### Fermi velocity, density of states near the Fermi level, density and volume per atom, crystals that contain tin

For 12 crystals that contain tin, Fermi velocity, density of states near the Fermi level, density and volume per atom as calculated with WC using Quantum ESPRESSO.

| crystal | mean Fermi velocity (×10⁵ m/s) | DOS within 0.2 eV of the Fermi level (states/eV per atom) | density (g/cm³) | volume per atom (Å³) |
|---|---|---|---|---|
| SnTe2 (CdI2 type) | 9.613 | 0.533 | 6.9 | 30.116 |
| SnTe (CsCl type) | 8.104 | 0.700 | 7.4 | 27.727 |
| AuSn2 (fluorite) | 9.543 | 0.541 | 9.6 | 25.034 |
| Hf2GeSn (R3m) | 4.334 | 0.494 | 10.4 | 21.890 |
| Ag3Sn (P-6m2) | 12.344 | 0.270 | 9.8 | 18.648 |
| Nb3Sn (Cu3Au type) | 3.087 | 1.006 | 9.0 | 18.339 |
| LiMgAuSn (F-43m) | 7.909 | 0.184 | 7.9 | 18.233 |
| ZrNi2Sn (Heusler) | 3.707 | 0.579 | 9.0 | 15.152 |
| ZrCo2Sn (Heusler) | 3.574 | 0.305 | 9.1 | 14.973 |
| MgNi2Sn (Heusler) | 6.554 | 0.495 | 7.6 | 14.255 |
| Ni2AgSn (Heusler) | 6.303 | 0.552 | 10.0 | 14.217 |
| MnNi2Sn (Heusler) | 4.587 | 0.628 | 9.0 | 13.375 |

The highest density belongs to Hf2GeSn at 10.4 g/cm³, the lowest density to SnTe2 at 6.9 g/cm³. Between density of states near the Fermi level and density there is no clear trend in these data. For Hf2GeSn and MgNi2Sn, density of states near the Fermi level is nearly equal at 0.494 states/eV per atom and 0.495 states/eV per atom, yet density is 10.4 g/cm³ and 7.6 g/cm³.